## Summary of maximum atomic spin moment, density and volume per atom across crystals that contain zinc

For 7 crystals that contain zinc, the table lists maximum atomic spin moment, density and volume per atom. These are calculated values, obtained with LDA in VASP. I worked out the mean atomic mass from each formula, so it isn't a product of the calculations. LDA usually gives volumes slightly smaller than measured ones, and so densities that are slightly too high. Whether all of these crystals can be made is not something calculations like these can settle. Some of them exist only on paper.

```
crystal,structure,mean atomic mass (u),max. spin moment of an atom (μB),density (g/cm³),volume per atom (Å³)
MgZn2CuO4,Pm,35,0.464,5.18,11.323
ZnCdNi4O8,F-43m,39,0.599,6.46,9.919
Zn4CdCoO6,R3,44,2.457,6.11,11.980
Mn6ZnGaN2,Fm-3m,49,0.951,8.13,10.067
Zn2Co4AgAu,P2_1/m,84,1.364,11.31,12.315
CeZnSbO,P4/nmm,86,0.852,7.47,19.076
Sm2YZn4Cd,R-3m,95,5.448,7.76,20.419
```

The volume per atom ranges from 9.919 Å³ for ZnCdNi4O8 up to 20.419 Å³ for Sm2YZn4Cd. There is a general tendency for the volume per atom to be larger where the mean atomic mass is higher. There are exceptions, such as ZnCdNi4O8 compared with MgZn2CuO4. The mean atomic mass is higher for ZnCdNi4O8, at 39 u rather than 35 u, and yet the volume per atom is smaller, at 9.919 Å³ rather than 11.323 Å³.